**Calculated electron affinity and ionisation energy for sheets that contain selenium**

Listed here are 10 sheets that contain selenium together with their electron affinity and ionisation energy. The values were computed with LDA in CP2K 2026.2. The structures used were those relaxed previously with PBE+D3(BJ), a separate method.

```
crystal,form,electron affinity (eV),ionisation energy (eV)
MoSe2,3 layers,4.153,5.05
GaSe,2 layers,4.244,5.55
Ga3SeS2,2 layers,4.291,5.79
GaInSe2,single layer,4.417,5.92
Sb4Te3Se3,2 layers,4.478,4.90
ZnCd3Se4,2 layers,4.675,5.96
BiSbTe2Se,2 layers,4.719,5.15
Sc4Te3Se3,2 layers,5.228,5.64
ZrSe2,4 layers,5.529,5.66
MgSe3N,single layer,5.624,5.71
```

No clear connection between the ionisation energy and the electron affinity is apparent in these data. The 3 crystals that contain tellurium have a mean ionisation energy of 5.23 eV. The others have a mean of 5.66 eV. Of all entries, ZnCd3Se4 has the highest ionisation energy (5.96 eV) and Sb4Te3Se3 the lowest (4.90 eV).